### Calculated work function and density of states near the Fermi level for films with (0001) faces

For 8 films with (0001) faces, work function and density of states near the Fermi level were calculated with r2SCAN in VASP, and the table gives the results. Before these calculations, all structures had been relaxed with PBEsol.

```
crystal          crystal structure                     film  work function (eV)  DOS within 0.2 eV of the Fermi level (states/eV per atom)
La(0001)                         –  15 Å, La at the surface               3.256                                                      2.331
Ti3In(0001)               P6_3/mmc                    9.5 Å               4.285                                                      1.542
Ni3S2(0001)                    R32                    7.0 Å               5.346                                                      0.977
Na3Zr3Al2(0001)                  –  10 Å, Na at the surface               3.196                                                      0.823
NbMoSi4(0001)                    –   9 Å, Mo at the surface               4.397                                                      0.566
AlCu6Sn(0001)                    –   8 Å, Al at the surface               4.807                                                      0.450
BaPb3(0001)                   R-3m                    5.7 Å               2.574                                                      0.438
InCu6Sn(0001)                    –   8 Å, In at the surface               4.604                                                      0.421
```

Knowing the density of states near the Fermi level of a crystal here says little about its work function. The density of states near the Fermi level is highest for La(0001) and lowest for InCu6Sn(0001).